## A table of crystals that contain lead with their transverse speed of sound and maximum zone-centre phonon frequency without LO shift

Below are 11 crystals that contain lead. Their transverse speed of sound and maximum zone-centre phonon frequency without LO shift come from r2SCAN calculations carried out in the unnamed code.

| crystal | transverse speed of sound (km/s) | max. phonon at Γ, no LO shift (cm⁻¹) |
|---|---|---|
| PbSe (rock salt) | 1.91 | 29.6 |
| GePb2C (P-4m2) | 1.55 | 431.4 |
| ZrTiPb2O6 (P4/mmm) | 3.38 | 743.8 |
| Si2PbN4 (I-42d) | 3.70 | 926.6 |
| MoPb2 (P6_222) | 1.85 | 154.5 |
| Pb2SeS (P4/mmm) | 1.97 | 88.2 |
| CaSn2PbO6 (P4/mmm) | 3.58 | 800.6 |
| ScTaPb2O6 (Amm2) | 2.46 | 749.9 |
| In3Pb (Cmmm) | 0.78 | 100.4 |
| GePb4C3 (P-43m) | 2.03 | 462.6 |
| CdPb5S6 (C2/m) | 1.95 | 247.6 |

Among these crystals, PbSe has the lowest maximum zone-centre phonon frequency without LO shift, 29.6 cm⁻¹, while that of Si2PbN4 is highest, 926.6 cm⁻¹. Comparing any two crystals, the one with the higher maximum zone-centre phonon frequency without LO shift usually has the higher transverse speed of sound too. GePb2C and Pb2SeS go against this tendency: GePb2C has the higher maximum zone-centre phonon frequency without LO shift (431.4 cm⁻¹ against 88.2 cm⁻¹), yet its transverse speed of sound, 1.55 km/s, is lower than that of Pb2SeS, 1.97 km/s. Averaged over the 3 crystals that contain oxygen, the maximum zone-centre phonon frequency without LO shift is 764.8 cm⁻¹. For the remaining crystals the mean is 305.1 cm⁻¹.